Set out below are the minimum optical phonon frequency, shear modulus and Poisson's ratio of 6 crystals that contain bismuth. Every value was calculated with CP2K, using optB88-vdW.

```
crystal    structure  min. optical phonon at Γ (cm⁻¹)  shear modulus (GPa)  Poisson's ratio
HgSiBiN         P3m1                               33                  9.1            0.415
CuBiTeCl2       Cmcm                              -42                 12.4            0.324
KZnBi         P4/nmm                               29                  9.7            0.306
CsBiS2          R-3m                               42                 22.4            0.266
BiSbTeSe2        R3m                               47                 20.4            0.251
SnBiSbTe4        R3m                               30                 19.6            0.241
```

A higher Poisson's ratio tends to go with a lower shear modulus in this table. Compare CsBiS2 with SnBiSbTe4: the Poisson's ratio is higher for CsBiS2 (0.266, against 0.241), whereas the shear modulus is higher (22.4 GPa, against 19.6 GPa). The Poisson's ratio is highest for HgSiBiN, with 0.415, and lowest for SnBiSbTe4, with 0.241. Negative entries in the table of phonon frequencies are to be read as imaginary frequencies. Their presence shows that the structure, as given, is not stable.